# Computed density of states near the Fermi level, Fermi velocity and degree of spin polarisation near the Fermi level for crystals that contain vanadium

Each of the 9 crystals that contain vanadium below appears with its density of states near the Fermi level, Fermi velocity and degree of spin polarisation near the Fermi level. The values come from calculations with r2SCAN in the unnamed code.

| crystal | structure | DOS within 0.2 eV of the Fermi level (states/eV per atom) | mean Fermi velocity (×10⁵ m/s) | degree of spin polarisation (%) |
|---|---|---|---|---|
| MgVN2 | P3m1 | 0.3 | 1.21 | 100.0 |
| VCo2Si | Heusler | 0.6 | 2.52 | 99.7 |
| VTe2 | CdI2 type | 0.6 | 2.18 | 73.7 |
| ZrVN2 | P-3m1 | 0.4 | 3.47 | 52.6 |
| VAu3 | Cu3Au type | 0.8 | 3.37 | 44.1 |
| VFeRu2 | Heusler | 0.3 | 4.30 | 25.8 |
| VMnB2 | Amm2 | 0.4 | 3.17 | 25.5 |
| VCd3 | I4/mmm | 0.6 | 4.08 | 23.6 |
| ZrV | Cmmm | 1.3 | 3.79 | 17.7 |

The table shows a tendency for the Fermi velocity to decrease as the degree of spin polarisation near the Fermi level increases. One exception involves ZrVN2 and VMnB2. Although ZrVN2 has the higher degree of spin polarisation near the Fermi level, with 52.6 % against 25.5 %, its Fermi velocity of 3.47 ×10⁵ m/s is higher than that of VMnB2, 3.17 ×10⁵ m/s. The comparison of VFeRu2 with ZrV gives a further counterexample. Here VFeRu2 has the higher degree of spin polarisation near the Fermi level (25.8 % against 17.7 %), and its Fermi velocity nonetheless is higher (4.30 ×10⁵ m/s against 3.79 ×10⁵ m/s). With almost equal degree of spin polarisation near the Fermi level (100.0 % for MgVN2, 99.7 % for VCo2Si), the two crystals still reach quite different values of Fermi velocity, 1.21 ×10⁵ m/s and 2.52 ×10⁵ m/s. At the top of the range in degree of spin polarisation near the Fermi level stands MgVN2 with 100.0 %. At the bottom stands ZrV with 17.7 %.